# Summary of distance to the site's neighbours and density of states near the Fermi level for point defects in crystals that contain lithium

Using SIESTA with PBE, we calculated the distance to the site's neighbours and density of states near the Fermi level of 8 point defects in crystals that contain lithium. The table summarizes the values.

```
crystal,crystal structure,defect,mean distance to neighbours (Å),DOS within 0.4 eV of the Fermi level (states/eV per atom)
Li,R-3m,"Y-doped, cell of 48 atoms",3.1903,0.506
LiMg2,P-3m1,"Ag-doped, cell of 24 atoms",3.1071,0.437
LiScTaS4,P2/m,12.5% Cl,2.9550,0.251
LiAg,R-3m,"In-doped, cell of 32 atoms",2.9099,0.326
Li3Au,Fm-3m,"Ag-doped, cell of 32 atoms",2.7478,0.334
Li4Ga2PdPt,R3m,"Ge-doped, cell of 32 atoms",2.6180,0.328
Li4FeCuCl8,C2/m,"Zn-doped, cell of 28 atoms",2.4880,0.259
LiCu2P2,I4/mmm,25% S,2.4218,0.207
```

The largest distance to the site's neighbours in the table belongs to Y-doped Li (3.1903 Å), and the smallest belongs to LiCu2P2 with 25% S (2.4218 Å). The density of states near the Fermi level and the distance to the site's neighbours mostly move in the same direction. A crystal with a higher density of states near the Fermi level usually also has a larger distance to the site's neighbours. Compare Ge-doped Li4Ga2PdPt and LiScTaS4 with 12.5% Cl: the density of states near the Fermi level is higher for Ge-doped Li4Ga2PdPt (0.328 states/eV per atom as opposed to 0.251 states/eV per atom), yet the distance to the site's neighbours of Ge-doped Li4Ga2PdPt is smaller, at 2.6180 Å against 2.9550 Å.